For 15 point defects in crystals that contain sulfur, we calculated the maximum gap near the Fermi level and distance to the site's neighbours with r2SCAN+D3(BJ)-ATM, using the unnamed plane-wave code. The results are collected in the following table.

| crystal | crystal structure | defect | max. gap near the Fermi level (eV) | mean distance to neighbours (Å) |
|---|---|---|---|---|
| Mg2AlAgS4 | I-42m | Zn-doped, cell of 40 atoms | 2.96 | 2.3463 |
| MgCu2SiS4 | Pmn2_1 | B-doped, cell of 32 atoms | 2.47 | 1.9446 |
| Zn5Cd2Se2S5 | R3m | Cl-doped, cell of 42 atoms | 1.62 | 2.6505 |
| Mo3Se2S4 | – | As-doped, sheet, cell of 27 atoms | 1.55 | 2.5339 |
| ZnS | P6_3mc | Nb-doped, cell of 32 atoms | 1.48 | 2.4428 |
| As2S3 | P2_1/c | 4.17% Br | 1.30 | 2.7877 |
| ZnCu2GeS4 | Pmn2_1 | Si-doped, cell of 32 atoms | 1.11 | 2.1489 |
| ZnCdHgS3 | Cm | Cl-doped, cell of 36 atoms | 1.08 | 2.7721 |
| WMoS4 | P-6m2 | 11.1% Sc, −0.5% biaxial strain in the (0001) plane | 1.06 | 2.4739 |
| In2S3 | R-3c | Ga-doped, cell of 30 atoms | 1.04 | 2.5034 |
| Zn6TeSe3S2 | P2 | P-doped, cell of 24 atoms | 0.88 | 2.3396 |
| MoS2 | – | Sb-doped, sheet, cell of 36 atoms | 0.87 | 2.5491 |
| WMo3S8 | Pmm2 | P-doped, cell of 24 atoms | 0.43 | 2.4097 |
| RhSbS4 | – | 12.5% Bi, sheet | 0.42 | 2.8114 |
| Sb2AsS2 | C2/m | C-doped, cell of 30 atoms | 0.29 | 2.0713 |

Looking at the maximum gap near the Fermi level column, the values range from 0.29 eV for C-doped Sb2AsS2 up to 2.96 eV for Zn-doped Mg2AlAgS4. Knowing the distance to the site's neighbours of a crystal here does not tell you much about its maximum gap near the Fermi level. A similar distance to the site's neighbours does not guarantee a similar maximum gap near the Fermi level. Zn-doped Mg2AlAgS4 and P-doped Zn6TeSe3S2 have 2.3463 Å and 2.3396 Å, but 2.96 eV and 0.88 eV.